## Point defects in crystals that contain tantalum: calculated change in volume per atom, maximum gap near the Fermi level and distance to the site's neighbours

For 8 point defects in crystals that contain tantalum, the change in volume per atom, maximum gap near the Fermi level and distance to the site's neighbours were determined by calculation. The method was PBEsol and the code was VASP.

| crystal | crystal structure | defect | change in volume (%) | max. gap near the Fermi level (eV) | mean distance to neighbours (Å) |
|---|---|---|---|---|---|
| TaCu3S4 | P-43m | 25% Cl | 0.6 | 0.621 | 2.79 |
| LiTaO3 | R3c | Ru-doped, cell of 40 atoms | -0.9 | 1.121 | 1.95 |
| GdTaO4 | P2/c | Zr-doped, cell of 24 atoms | 0.3 | 3.292 | 2.12 |
| ScTaSi2O8 | I-4m2 | In-doped, cell of 36 atoms | 5.1 | 3.509 | 1.95 |
| YTaO4 | P2/c | 12.5% Hf | -1.3 | 3.961 | 2.22 |
| MgTa2O6 | P4_2/mnm | 25% Zr | 2.6 | 3.292 | 2.09 |
| LaTaO4 | Cmc2_1 | N-doped, cell of 24 atoms | -0.4 | 2.027 | 2.05 |
| LuScTa2O8 | P2 | Nb-doped, cell of 24 atoms | -0.2 | 3.827 | 2.01 |

Within this set, the distance to the site's neighbours shows no evident dependence on the maximum gap near the Fermi level.